Computed density, density of states near the Fermi level and volume per atom of crystals that contain ruthenium

For 8 crystals that contain ruthenium, the table gives the density, density of states near the Fermi level and volume per atom, as calculated with PBEsol in GPAW. No calculation is needed for the mean atomic mass, which follows from the formula.

```
crystal      structure  density (g/cm³)  mean atomic mass (u)  DOS within 0.2 eV of the Fermi level (states/eV per atom)  volume per atom (Å³)
Ni2RuSi6          Immm            5.246                  43.0                                                        0.2                 13.61
PtRhRu2           P4mm           15.034                 125.0                                                        1.1                 13.81
TaCoRu2         P4/mmm           13.614                 110.5                                                        1.1                 13.48
Ru2Si            P-62m            9.592                  76.7                                                        0.8                 13.28
RuBiO3             R3m            9.473                  71.6                                                        0.6                 12.55
Ni2Ir3RuSi3       P3m1           11.525                  97.7                                                        0.7                 14.08
Rh3Ru7           P-6m2           12.587                 101.6                                                        1.0                 13.41
FeRu3         P6_3/mmc           11.908                  89.8                                                        0.9                 12.52
```

Crystals with a higher density of states near the Fermi level mostly have a higher density as well. Counterexample: Ru2Si and Ni2Ir3RuSi3. Density of states near the Fermi level: 0.8 states/eV per atom and 0.7 states/eV per atom. Density: 9.592 g/cm³ and 11.525 g/cm³. So Ru2Si has the higher density of states near the Fermi level and yet the lower density.